### Crystals that contain barium: band gaps

Below are calculated band gaps for 15 crystals that contain barium. The values come from r2SCAN calculations run in VASP. All calculations start from structures previously relaxed with PBE. The column for mean atomic mass is derived from the formula alone.

| crystal | structure | mean atomic mass (u) | band gap (eV) |
|---|---|---|---|
| BaCaZr2O6 | Amm2 | 46 | 3.921 |
| BaSrZr2O6 | Imm2 | 50 | 3.969 |
| Ba2SrHfTi2O9 | P3m1 | 52 | 2.579 |
| Ba2TiO4 | I4/mmm | 55 | 2.149 |
| BaMoO3 | cubic perovskite | 56 | 0.000 |
| BaF2 | fluorite | 58 | 7.182 |
| BaZnPF | P4/nmm | 63 | 0.725 |
| Ba2ZrHfO6 | Fm-3m | 64 | 3.818 |
| BaO | rock salt | 77 | 2.403 |
| Ba3NiP2O | P4/mmm | 78 | 0.000 |
| BaMn2As2 | I4/mmm | 79 | 0.000 |
| BaPbSO2 | P4/mmm | 82 | 0.000 |
| BaCa2PbO | P4/mmm | 88 | 0.000 |
| BaRu2As2 | I4/mmm | 98 | 0.000 |
| BaSb2 | P2_1/m | 127 | 0.000 |

Across the table, the mean atomic mass largely falls as the band gap rises. BaO has a larger band gap than BaMoO3, 2.403 eV against 0.000 eV, but a higher mean atomic mass, 77 u against 56 u. This runs against the trend. The mean band gap is 3.903 eV for the 3 crystals that contain zirconium and 1.253 eV for all others.